# Results for crystals that contain yttrium: transverse speed of sound, Poisson's ratio and volume per atom

All values in the table were calculated with MACE-MPA-0+D3(BJ) using MACE 0.3.16. They cover the transverse speed of sound, Poisson's ratio and volume per atom of 12 crystals that contain yttrium.

```
crystal            transverse speed of sound (km/s)  Poisson's ratio  volume per atom (Å³)
YSc2In2N5 (Immm)                              4.329             0.23                 12.44
YSc9Ga2N12 (C2/m)                             5.306             0.23                 11.21
La5YO9 (P3m1)                                 2.279             0.37                 15.69
Y2TaSbO8 (P2)                                 3.143             0.28                 12.63
Y2Sc2AlN5 (R-3m)                              5.047             0.22                 11.87
Y6TaNbO14 (C2/m)                              3.908             0.27                 13.34
YScN2 (C2)                                    5.351             0.20                 12.92
LuYO3 (P2_1/m)                                2.566             0.35                 13.01
Y2Sc3GaN6 (Cm)                                4.488             0.24                 12.12
Y2Sc9GaN12 (C2/m)                             5.439             0.20                 11.65
LuYO3 (R3c)                                   3.089             0.30                 13.95
YScO3 (R32)                                   3.939             0.30                 13.18
```

In the table, La5YO9 has the lowest transverse speed of sound, 2.279 km/s, and Y2Sc9GaN12 the highest, 5.439 km/s. Where the Poisson's ratio is higher, the transverse speed of sound is usually lower. YScO3 and Y2TaSbO8 do not follow this: YScO3 has the higher Poisson's ratio (0.30 against 0.28), but its transverse speed of sound is higher (3.939 km/s against 3.143 km/s). Averaged over the 7 crystals that contain scandium, the transverse speed of sound is 4.843 km/s, against 2.997 km/s for the rest.